# Band gap, ionisation energy and electron affinity of films that contain phosphorus

For 7 films that contain phosphorus, the table gives the band gap, ionisation energy and electron affinity that HSEsol calculations in VASP yield. The crystal structures come from an earlier relaxation with PBE.

```
crystal	crystal structure	film	band gap (eV)	ionisation energy (eV)	electron affinity (eV)
AlP(110)	zinc blende	5.8 Å	1.058	6.1	5.0
BP(10-10)	wurtzite	13.9 Å	1.184	5.4	4.2
Al5SbAs3P(010)	Imm2	8.2 Å	1.433	5.5	4.1
InP(110)	zinc blende	10.5 Å	1.725	5.6	3.9
Al2PN(11-20)	P3m1	7.0 Å	2.332	5.8	3.5
Al2AsP(11-20)	P3m1	7.9 Å	2.468	6.2	3.7
Al2InP3(11-20)	P3m1	4.0 Å	2.855	6.4	3.5
```

In most cases, a crystal with a larger electron affinity shows a smaller band gap. The tendency does not hold for Al2AsP(11-20) and Al2PN(11-20). Although Al2AsP(11-20) has a larger electron affinity (3.7 eV against 3.5 eV), its band gap is larger than that of Al2PN(11-20) (2.468 eV against 2.332 eV). The band gap ranges from 1.058 eV for AlP(110) to 2.855 eV for Al2InP3(11-20).